I used VASP 6.6.1 with PBE to calculate the birefringence and electronic permittivity for 17 crystals that contain titanium. The table gives the values I obtained.

```
crystal,"birefringence, extraordinary less ordinary index",electronic relative permittivity
HfTiO4 (P-42_1m),0.150,6.1
ScTiTaO6 (P4_2nm),0.149,6.1
HfTiO4 (P4/nbm),0.144,6.0
Hf2TiSnO8 (P-42m),0.107,5.5
CaTiO3 (I4/mcm),0.014,6.3
KLaHfTiO6 (F-43m),0.000,5.6
NaLi3TiSe4 (P-43m),0.000,4.0
ZrHf2TiO8 (P-42m),0.000,5.6
TiSiO4 (I-4),0.000,2.6
SrCaTi2O6 (P4/mmm),0.000,6.3
Rb2TiF6 (P-3m1),-0.023,2.3
HfTiPb2O6 (I4mm),-0.067,6.6
La2MgTiO6 (R-3),-0.073,5.2
BaZr2TiPb2O9 (P3m1),-0.091,6.2
CaTiO3 (R3m),-0.100,5.6
BaSrTi2O6 (R3m),-0.108,5.7
BaTi2PbO6 (I4mm),-0.132,5.7
```

I found the highest electronic permittivity for HfTiPb2O6, at 6.6, while the lowest belongs to Rb2TiF6, at 2.3. For these crystals, knowing the electronic permittivity does not tell me much about the birefringence. ScTiTaO6 and BaZr2TiPb2O9 have nearly the same electronic permittivity (6.1 and 6.2), but their birefringences are clearly different, at 0.149 and -0.091.